## Table of lattice parameter c, volume per atom, effective electron mass and density for crystals of space group P6_3/mmc that contain carbon

This table gives lattice parameter c, volume per atom, effective electron mass and density for 8 crystals of space group P6_3/mmc that contain carbon. None of these values are measured. They come from r2SCAN calculations carried out in VASP.

```
crystal   c (Å)  volume per atom (Å³)  electron mass (mₑ)  density (g/cm³)
LiAlC    7.3200                11.987               0.300              2.1
LiInC    7.4581                15.194               0.052              4.9
NaAgCO3  6.2430                12.183               0.471              4.3
K2CO3    6.8029                16.256               0.598              2.4
LiGaC    7.4362                12.296               0.280              4.0
Ag2CO3   7.0934                13.534               0.520              5.6
Na2CO3   6.0959                11.975               0.606              2.4
LiBC     6.9964                 7.584               0.200              2.2
```

Of all the crystals listed, Na2CO3 has the largest effective electron mass, at 0.606 mₑ. The smallest value belongs to LiInC, at 0.052 mₑ. The lattice parameter c and the effective electron mass tend to move in opposite directions here: a larger lattice parameter c usually comes with a smaller effective electron mass. LiAlC and LiBC go against this trend. LiAlC has the larger lattice parameter c of the two (7.3200 Å against 6.9964 Å), yet its effective electron mass (0.300 mₑ) is larger than that of LiBC (0.200 mₑ).